We calculated the band gaps of 8 crystals that contain silicon. The method was rSCAN. The calculations ran in Quantum ESPRESSO 7.5. Before these calculations, all structures were relaxed with PBE. Note the difference between the columns. The mean atomic mass follows from the formula, not from the calculations.

| crystal | structure | mean atomic mass (u) | band gap (eV) |
|---|---|---|---|
| Si3P4 | P6_3/m | 30 | 0.15 |
| SiC | WC type | 20 | 0.00 |
| TaSi | Cmmm | 105 | 0.00 |
| MoSi2 | P6_222 | 51 | 0.15 |
| SiC | wurtzite | 20 | 2.72 |
| SiO2 | P3_121 | 20 | 6.19 |
| SiO2 | C222_1 | 20 | 6.06 |
| HfTa6NbSi8 | Amm2 | 99 | 0.00 |

Crystals with a larger band gap mostly have a lower mean atomic mass. The tendency does not hold for Si3P4 and SiC (WC type). The band gap of Si3P4 is 0.15 eV, that of SiC (WC type) is 0.00 eV. The mean atomic mass of Si3P4 is 30 u, that of SiC (WC type) is 20 u, so it is higher for Si3P4.